### Values of Poisson's ratio, density of states near the Fermi level and Fermi velocity across crystals that contain nitrogen

The table below lists the Poisson's ratio, density of states near the Fermi level and Fermi velocity of 7 crystals that contain nitrogen, all calculated with optB88-vdW in SIESTA 5.4.2.

\begin{tabular}{lrrrr}
\hline
crystal & structure & Poisson's ratio & DOS within 0.2 eV of the Fermi level (states/eV per atom) & mean Fermi velocity (×10⁵ m/s) \\
\hline
TiTaN2 & Imm2 & 0.23 & 0.68 & 2.4 \\
HfGeN2 & P4/mmm & 0.30 & 0.36 & 6.9 \\
TiN & rock salt & 0.23 & 0.43 & 6.9 \\
ZrTiN2 & P4/mmm & 0.24 & 0.44 & 6.9 \\
ZrHfN2 & P4/mmm & 0.25 & 0.32 & 9.9 \\
ZrN & rock salt & 0.25 & 0.34 & 10.0 \\
HfN & rock salt & 0.26 & 0.31 & 10.8 \\
\hline
\end{tabular}

For TiN 0.23, ZrN 0.25, HfN 0.26, where one element steps down its group, the Poisson's ratio climbs steadily from one member to the next. Where the Poisson's ratio is higher, the density of states near the Fermi level is usually lower. Take HfGeN2 (Poisson's ratio 0.30, density of states near the Fermi level 0.36 states/eV per atom) and ZrHfN2 (Poisson's ratio 0.25, density of states near the Fermi level 0.32 states/eV per atom). The first has the higher Poisson's ratio, but its density of states near the Fermi level is higher, which goes against the trend. For the 3 entries that contain hafnium, the mean Poisson's ratio comes to 0.27. For all other entries it is 0.24.